### Films with (100) faces: density of states near the Fermi level, work function, mean nearest-neighbour distance and net spin moment per atom

Calculations with PBEsol, performed in the unnamed code, provide the density of states near the Fermi level, work function, mean nearest-neighbour distance and net spin moment per atom of the 9 films with (100) faces gathered in the following table.

```
crystal           crystal structure                     film  DOS within 0.2 eV of the Fermi level (states/eV per atom)  work function (eV)  mean nearest-neighbour distance (Å)  net moment per atom (μB)
Fe5Ni2(100)                    C2/m                    8.2 Å                                                       1.13                 4.8                               2.3902                     2.009
Fe2Co4Ni(100)                  C2/m                    5.0 Å                                                       1.13                 4.7                               2.3859                     1.847
FeNi3(100)                   I4/mmm                    3.5 Å                                                       1.24                 4.9                               2.3723                     1.277
Co4NiPd2(100)                     –  10 Å, Ni at the surface                                                       1.16                 4.7                               2.4212                     1.213
CoRh(100)                      C2/m                   12.5 Å                                                       1.39                 5.2                               2.4932                     1.151
LaFeSi(100)                  P4/nmm                    6.1 Å                                                       1.03                 2.7                               2.4511                     0.325
Li4VNiO4F2(100)                   –   9 Å, Ni at the surface                                                       0.33                 3.8                               1.8161                     0.165
Hf3TiTa2Si4(100)                  –  14 Å, Ti at the surface                                                       0.74                 4.2                               2.5460                     0.036
Th2Co3NiAs4(100)                  –   8 Å, Ni at the surface                                                       0.67                 4.1                               2.4173                     0.028
```

On the whole, the density of states near the Fermi level is higher where the work function is larger, although the trend is not strict. An example of an exception is provided by Th2Co3NiAs4(100) and LaFeSi(100). The work function is larger for Th2Co3NiAs4(100) (4.1 eV) than for LaFeSi(100) (2.7 eV), but the density of states near the Fermi level is lower for Th2Co3NiAs4(100), at 0.67 states/eV per atom against 1.03 states/eV per atom. The density of states near the Fermi level ranges from 0.33 states/eV per atom for Li4VNiO4F2(100) to 1.39 states/eV per atom for CoRh(100).